**Crystals with the half-Heusler structure: minimum direct gap and formation energy**

For this comparison I took 11 crystals with the half-Heusler structure and calculated their minimum direct gap and formation energy with r2SCAN, using VASP 6.6.1. I include the mean atomic mass for reference. It depends only on the formula.

| crystal | minimum direct gap (eV) | formation energy (eV/atom) | mean atomic mass (u) |
|---|---|---|---|
| YPtSb | 0.444 | -1.3766 | 135.2 |
| HfRhAs | 0.693 | -1.0923 | 118.8 |
| ZrAlAu | 0.737 | -0.6740 | 105.1 |
| ZrInAu | 0.762 | -0.6235 | 134.3 |
| RbAgSe | 0.775 | -0.4571 | 90.8 |
| ZrGaAu | 0.880 | -0.6591 | 119.3 |
| LiAlSn | 1.571 | -0.2471 | 50.9 |
| ScAuSi | 1.711 | -0.7457 | 90.0 |
| TaCoSi | 1.877 | -0.6216 | 89.3 |
| LiAlGe | 1.958 | -0.3736 | 35.5 |
| YOF | 6.359 | -4.2150 | 41.3 |

YOF has the largest minimum direct gap here (6.359 eV), while YPtSb sits at the other end with 0.444 eV. The minimum direct gap and the mean atomic mass largely move against each other: the larger the one, the lower the other, as a rule. The tendency does not hold for ZrInAu compared with HfRhAs. Although the minimum direct gap of ZrInAu is larger (0.762 eV against 0.693 eV), its mean atomic mass, 134.3 u, is higher than the 118.8 u of HfRhAs.